Crystals of space group P-6m2 that contain germanium: Young's modulus, phonon-limited resistivity at 300 K and c-axis product of resistivity and mean free path

This page collects calculated Young's modulus, phonon-limited resistivity at 300 K and c-axis product of resistivity and mean free path for 7 crystals of space group P-6m2 that contain germanium. The calculations used PBEsol as implemented in the unnamed plane-wave code. Unlike the other columns, the mean atomic mass needs no calculation and follows from the formula.

```
crystal  Young's modulus (GPa)  resistivity from phonons at 300 K (μΩ cm)  mean atomic mass (u)  c-axis product of resistivity and mean free path (×10⁻¹⁶ Ω m²)
VRuGe                   190.82                                         43                  74.9                                                           5.901
TaRuGe                  250.55                                         25                 118.2                                                           6.142
NbRuGe                  246.46                                         25                  88.9                                                           6.244
Mo2GeC                  382.56                                         21                  69.1                                                           9.892
W2SiGe                  297.74                                         14                 117.1                                                          13.745
RuMoGe                  269.96                                         14                  89.9                                                          15.323
SrCdGe                   66.58                                         84                  90.9                                                          25.795
```

- The phonon-limited resistivity at 300 K and the Young's modulus tend to move in opposite directions: where the phonon-limited resistivity at 300 K is higher, the Young's modulus is usually lower.
- Mo2GeC and RuMoGe break the pattern. Mo2GeC has the higher phonon-limited resistivity at 300 K, 21 μΩ cm to 14 μΩ cm, but its Young's modulus is higher, 382.56 GPa to 269.96 GPa.
- Mo2GeC has the highest Young's modulus, at 382.56 GPa. SrCdGe has the lowest, at 66.58 GPa.
- The series VRuGe 190.82 GPa, NbRuGe 246.46 GPa, TaRuGe 250.55 GPa shows the Young's modulus increasing with each heavier element of the group.